# Maximum zone-centre phonon frequency without LO shift, elastic constant C33 and elastic constant C11 for a set of crystals that contain scandium

Given below are maximum zone-centre phonon frequency without LO shift, elastic constant C33 and elastic constant C11 of 12 crystals that contain scandium, as calculated with MACE-MPA-0+D3(BJ) using MACE 0.3.16.

| crystal | structure | max. phonon at Γ, no LO shift (cm⁻¹) | C33 (GPa) | C11 (GPa) |
|---|---|---|---|---|
| ScSb3Te4Se2 | R3m | 228 | 43.6 | 64.9 |
| Sc2GaInSe6 | P-3m1 | 331 | 108.3 | 60.4 |
| ScGaIn2As4 | P3m1 | 251 | 113.5 | 79.4 |
| ScAlIn2N4 | P-42m | 643 | 159.1 | 183.8 |
| Ca2ScBiO6 | R-3 | 686 | 162.9 | 251.5 |
| ScAlBi2O6 | P-6m2 | 713 | 214.5 | 173.7 |
| Sc2TaNbO8 | I-4 | 777 | 216.6 | 180.4 |
| ScGa2InO6 | R3 | 631 | 228.1 | 307.5 |
| ScInO3 | R32 | 606 | 229.7 | 278.0 |
| ScAlO3 | R3c | 718 | 243.7 | 378.5 |
| LaYScAlO6 | R3 | 701 | 262.3 | 326.5 |
| ScAlB2N4 | P-42m | 889 | 413.4 | 297.9 |

The maximum zone-centre phonon frequency without LO shift ranges from 228 cm⁻¹ for ScSb3Te4Se2 to 889 cm⁻¹ for ScAlB2N4. Where the maximum zone-centre phonon frequency without LO shift is higher, the elastic constant C33 is usually higher as well. Compare Ca2ScBiO6 (maximum zone-centre phonon frequency without LO shift 686 cm⁻¹, elastic constant C33 162.9 GPa) with ScInO3 (maximum zone-centre phonon frequency without LO shift 606 cm⁻¹, elastic constant C33 229.7 GPa). Ca2ScBiO6 has the higher maximum zone-centre phonon frequency without LO shift, yet the lower elastic constant C33. One more exception concerns Sc2TaNbO8 and LaYScAlO6. The maximum zone-centre phonon frequency without LO shift is higher for Sc2TaNbO8 (777 cm⁻¹) than for LaYScAlO6 (701 cm⁻¹), while the elastic constant C33 of Sc2TaNbO8 (216.6 GPa) is lower than that of LaYScAlO6 (262.3 GPa). A mean maximum zone-centre phonon frequency without LO shift of 404 cm⁻¹ is found for the 3 crystals that contain gallium, against 662 cm⁻¹ for the rest.